# Results for crystals that contain barium: band gap on the k-point mesh and volume per atom

For 8 crystals that contain barium, the band gap on the k-point mesh and volume per atom were calculated with PBE+U using VASP 6.6.1. The results are given in the table below. Gaps under 0.1 eV are given as zero.

| crystal | structure | gap on the k-point mesh (eV) | volume per atom (Å³) |
|---|---|---|---|
| BaSr2Ni6O12 | P-6 | 0.00 | 11.42 |
| Ba2GdB16C2 | P4/mmm | 0.00 | 10.34 |
| Ba4MgCr5O15 | P2/m | 0.00 | 12.21 |
| Ba3V2IrO9 | P6_3/mmc | 0.00 | 13.38 |
| Ba4CaV5O15 | P4/m | 0.12 | 12.57 |
| BaErMn4O7 | P1 | 0.14 | 14.62 |
| BaCoC2O6 | C2/m | 2.77 | 12.68 |
| Ba2MnWO6 | Fm-3m | 2.86 | 14.38 |

Crystals with a larger band gap on the k-point mesh generally had a larger volume per atom, although the trend was not strict. An exception was Ba4CaV5O15, whose band gap on the k-point mesh of 0.12 eV exceeded the 0.00 eV of Ba3V2IrO9, while its volume per atom of 12.57 Å³ was smaller than the 13.38 Å³ of Ba3V2IrO9. Among these crystals, the volume per atom reached its maximum of 14.62 Å³ for BaErMn4O7 and its minimum of 10.34 Å³ for Ba2GdB16C2.